For 6 crystals of space group Pmm2 that contain nickel, the minimum optical phonon frequency and Young's modulus given in the table were obtained from PBE calculations performed with VASP.

| crystal | min. optical phonon at Γ (cm⁻¹) | Young's modulus (GPa) |
|---|---|---|
| NiPdGe2 | 92.97 | 100 |
| NiCuIrRu | 114.79 | 286 |
| CoNiSiGe | 146.49 | 134 |
| Ni2SiGe | 136.86 | 107 |
| VNi2Si | 119.19 | 158 |
| FeCoNi2 | 122.28 | 211 |

In this set of crystals, knowing the minimum optical phonon frequency gives little indication of the Young's modulus.